This table lists the minimum optical phonon frequency and volume per atom of 14 crystals of space group P4/m. All values were calculated with PET-MAD-S 1.6 in UPET 0.3.1.

| crystal | min. optical phonon at Γ (cm⁻¹) | volume per atom (Å³) |
|---|---|---|
| MgTi11Si8 | 118.4 | 15.4 |
| KNa2SbCl6 | -122.8 | 30.8 |
| MoTe3O12 | -142.8 | 13.0 |
| Li2WPbO6 | -285.3 | 12.0 |
| Ta2Ga3 | 84.4 | 16.0 |
| Li2HfWO6 | -252.4 | 11.5 |
| Li2WGeO6 | -205.0 | 10.1 |
| Na2CuSbI6 | -74.5 | 36.6 |
| KNa2SbI6 | -75.2 | 45.2 |
| KNa2SbBr6 | -88.2 | 36.0 |
| Li2TiWO6 | -234.2 | 10.6 |
| LuYP4C4 | 69.9 | 15.8 |
| Li2WSiO6 | -206.7 | 9.4 |
| LuYAl4C4 | -98.2 | 15.1 |

A rough rule holds in this set. A higher minimum optical phonon frequency tends to come with a larger volume per atom. Treat it as a tendency only. The trend does not hold for every pair. Compare MgTi11Si8 with KNa2SbI6. The minimum optical phonon frequency of MgTi11Si8 is 118.4 cm⁻¹, that of KNa2SbI6 is -75.2 cm⁻¹. But the volume per atom of MgTi11Si8 is smaller, at 15.4 Å³ against 45.2 Å³. In this table, 5 crystals contain lithium. Their mean minimum optical phonon frequency is -236.7 cm⁻¹. The remaining crystals average -36.6 cm⁻¹. A word on signs. The table lists imaginary phonon frequencies as negative values. Any such value tells us that this form of the structure is not stable.